The table lists density and lattice parameter c for 11 crystals of space group Pnc2. All values were calculated with PBEsol in Quantum ESPRESSO 7.5.

```
crystal   density (g/cm³)  c (Å)
CsAlSiO4             3.62  5.330
TiGeO4               5.26  5.374
SnSiO4               5.96  5.407
TiVO4                4.58  5.437
NbAlO4               5.05  5.449
GeSnO4               6.67  5.550
TiNbO4               5.19  5.588
ZrTiO4               5.01  5.594
TiWO4                7.65  5.624
HfSnO4               8.30  5.691
ZrHfO4               7.56  5.698
```

A larger lattice parameter c tends to go with a higher density. This is a tendency, not a strict rule. The tendency does not hold for ZrTiO4 and SnSiO4. Here ZrTiO4 has the larger lattice parameter c, 5.594 Å against 5.407 Å, but a lower density, 5.01 g/cm³ against 5.96 g/cm³.